For 6 crystals that contain tellurium, the effective electron mass and minimum direct gap were calculated with r2SCAN+SOC using the unnamed plane-wave code, and the results are collected in the table below. Note on method: the structures were relaxed with HSE06 ahead of, and independently of, the calculations reported here. Of the quantities tabulated, only the mean atomic mass is obtained from the formula rather than calculated.

```
crystal,structure,mean atomic mass (u),electron mass (mₑ),minimum direct gap (eV)
Sc2TeS2,Immm,56.33,0.756,1.495
Mg2Zn3TeSe4,R3m,68.82,0.149,0.848
Zn4BeTe2Se3,Imm2,76.26,0.143,1.535
Mg2Cd3Te3Se2,Cm,92.66,0.143,1.471
ZnCd4Te4Se,I-4m2,110.44,0.086,0.844
Cd4HgTe4Se,Imm2,123.96,0.052,0.411
```

On balance, a larger effective electron mass goes with a lower mean atomic mass in this set. Averaged over the 3 crystals that contain cadmium, the effective electron mass is 0.094 mₑ. For the remaining crystals the average is 0.349 mₑ.